The following table summarizes calculated mean nearest-neighbour distance, formation energy and density for 9 crystals of space group Ima2. The calculations employed LDA as implemented in VASP. The mean atomic mass listed in the table is derived from the composition rather than from the calculations.

```
crystal   mean nearest-neighbour distance (Å)  mean atomic mass (u)  formation energy (eV/atom)  density (g/cm³)
ZnSiN2                                 1.7648                    30                     −0.6417            4.345
MgZnO2                                 1.9243                    30                     −2.3300            4.219
SnSiO4                                 1.7123                    35                     −2.2675            2.508
ZnGeN2                                 1.8425                    42                     −0.0187            5.270
ZnSnN2                                 1.9462                    53                      0.2177            5.374
Ta2NbC3                                2.1426                    82                     −0.1035           11.553
Cs2MgAsI                               3.0319                    98                     −0.9450            4.101
Cs2CoAsI                               2.7894                   105                     −0.5377            5.152
ZrWGe                                  2.6534                   116                     −0.2494           11.473
```

The formation energy generally follows the density, being higher in crystals whose density is higher. One departure from the trend concerns Ta2NbC3 and ZnSnN2: the density of Ta2NbC3 is higher (11.553 g/cm³ versus 5.374 g/cm³), yet its formation energy (−0.1035 eV/atom) is lower than that of ZnSnN2 (0.2177 eV/atom). Similarly, ZrWGe and ZnGeN2 depart from the trend: although the density of ZrWGe is higher (11.473 g/cm³ compared with 5.270 g/cm³), its formation energy is lower (−0.2494 eV/atom versus −0.0187 eV/atom).